This table collects 9 crystals that contain manganese together with their elastic constant C44, elastic constant C33, elastic constant C11 and mean nearest-neighbour distance. The values come from calculations with MACE-MPA-0, run in MACE 0.3.16.

```
crystal              C44 (GPa)  C33 (GPa)  C11 (GPa)  mean nearest-neighbour distance (Å)
TaNbV3Mn (R3m)            86.5      357.9        322                               2.6122
MnCoNi2 (R3m)             47.6      322.4        309                               2.4398
MnFe2Co2Ni7 (P-4m2)      132.7      276.2        282                               2.4923
MnFeCo2Ni4 (P-4m2)       134.0      260.1        274                               2.4998
Mn2Fe2Co2PdPt (R3m)       51.1      277.5        228                               2.5369
YScMn2O6 (P-3m1)          99.3      229.2        226                               2.0040
Ba2MnCrO6 (P4/mmm)        79.9      128.8        209                               2.1142
Li2Ta3MnO8 (R3m)          15.2      106.8        189                               2.0321
Mn2AlGaGe2 (P4mm)         49.1      233.9        156                               2.4931
```

There is a tendency here: a higher elastic constant C33 usually goes along with a higher elastic constant C11. Here is one case that does not fit: the elastic constant C33 is 233.9 GPa for Mn2AlGaGe2 and 128.8 GPa for Ba2MnCrO6, while the elastic constant C11 is 156 GPa for Mn2AlGaGe2 and 209 GPa for Ba2MnCrO6, so Mn2AlGaGe2 has the lower elastic constant C11 of the two. Of all the crystals in the table, TaNbV3Mn has the highest elastic constant C33, 357.9 GPa, and Li2Ta3MnO8 has the lowest, 106.8 GPa. We can split the table into two groups: 3 crystals that contain oxygen, with a mean elastic constant C33 of 154.9 GPa, and the rest, with a mean of 288.0 GPa.